### Computed surface energy, ionisation energy and electron affinity for films with (010) faces

We calculated the surface energy, ionisation energy and electron affinity of 12 films with (010) faces with PBEsol as implemented in GPAW, and the table that follows reports the values obtained.

```
crystal,crystal structure,film,surface energy (J/m²),ionisation energy (eV),electron affinity (eV)
YTlBr4(010),Cmmm,20.9 Å,0.030,6.46,3.66
RbPbI3(010),Pnma,4.7 Å,0.128,5.99,2.94
InI(010),Cmcm,18.7 Å,0.143,4.53,3.42
Cs2HfS3(010),P2_1/m,7.7 Å,0.168,4.37,1.86
Ge3TeSeS(010),Cm,9.9 Å,0.378,4.77,4.19
NaLiS2(010),C2/m,9.2 Å,0.443,4.89,3.62
AlH3(010),Pnnm,3.7 Å,0.501,6.09,3.02
TaVCdO6(010),Cm,5.5 Å,0.823,7.28,5.29
In2O3(010),Pbcn,5.5 Å,1.360,6.36,5.66
Si3GeO8(010),Immm,9.0 Å,1.377,7.77,4.74
ZrHfO4(010),Pmmn,5.4 Å,1.839,4.69,2.20
AlBN2(010),Cm,5.3 Å,1.929,5.11,3.13
```

Within the table, Si3GeO8(010) has the highest ionisation energy, at 7.77 eV, while Cs2HfS3(010) has the lowest, at 4.37 eV. Crystals with a larger electron affinity tend to have a higher ionisation energy as well, although the trend is not strict. An exception to the trend appears when Ge3TeSeS(010) is compared with AlH3(010). The electron affinity of Ge3TeSeS(010), 4.19 eV, is larger than that of AlH3(010), 3.02 eV, and still its ionisation energy is lower, 4.77 eV against 6.09 eV. With electron affinity values of 3.66 eV and 3.62 eV, YTlBr4(010) and NaLiS2(010) are nearly equal in this respect, while their ionisation energy values, 6.46 eV and 4.89 eV, are clearly apart.